The table below lists 9 crystals that contain germanium together with their shear modulus, density and volume per atom, all of which were calculated with PET-OMat-S in UPET.

```
crystal       structure  shear modulus (GPa)  density (g/cm³)  volume per atom (Å³)
ZrSi4GeN8           I-4                   78              4.2                  11.0
Ge4SnC               Cm                   37              5.4                  21.6
SiGe4Sn3C8         Fmm2                  118              6.0                  13.4
Al3Co4SiGe4       I-42m                   43              6.0                  14.8
Ag2HgGeTe3Se       Ama2                   13              6.2                  31.8
AuPtGe8            C222                   25              8.5                  19.1
W2MoSi4Ge2           C2                  114              9.4                  14.2
Fe3GePb2          P-6m2                   36             10.0                  18.1
W3Si4Ge2           Fmm2                  144             10.5                  14.2
```

The table suggests that the shear modulus runs against the volume per atom, so that a larger volume per atom generally goes along with a lower shear modulus. W3Si4Ge2 and ZrSi4GeN8 run against this tendency. W3Si4Ge2 has the larger volume per atom (14.2 Å³ against 11.0 Å³), while its shear modulus of 144 GPa is higher than the 78 GPa of ZrSi4GeN8. W3Si4Ge2 stands out with a shear modulus of 144 GPa, the highest in the table, while the shear modulus of Ag2HgGeTe3Se, at 13 GPa, is the lowest.